Below you'll find 10 crystals of space group Cm with their band gaps. These are calculated values. The method was PBEsol0, run in VASP. The structures were not relaxed with the method used here. That step was done with PBEsol. The mean atomic mass column comes straight from the formula, not from any calculation.

| crystal | band gap (eV) | mean atomic mass (u) |
|---|---|---|
| Cd5HgTe3Se3 | 1.349 | 115.20 |
| Al2In6Sb7As | 1.370 | 104.38 |
| MnCdSe2 | 2.876 | 81.32 |
| Zn4TeSe2S | 2.460 | 72.39 |
| Ta3NbO10 | 3.982 | 56.84 |
| AlGaInP3 | 2.753 | 50.74 |
| BaSrTi2O6 | 4.100 | 41.67 |
| NaLiGe4N6 | 4.700 | 33.71 |
| Al7As2P3N2 | 2.239 | 32.83 |
| NaLiAlCoO4 | 5.130 | 22.48 |

For band gap, NaLiAlCoO4 is at the top with 5.130 eV. Cd5HgTe3Se3 is at the bottom with 1.349 eV. Mean atomic mass and band gap mostly move in opposite directions. Where the mean atomic mass is higher, the band gap is usually smaller.

Compare Ta3NbO10 with Al7As2P3N2. Ta3NbO10 has the higher mean atomic mass of the two, 56.84 u against 32.83 u. Its band gap is still larger, 3.982 eV against 2.239 eV. The mean band gap is 4.404 eV for the 3 crystals that contain oxygen. It is 2.535 eV for all others.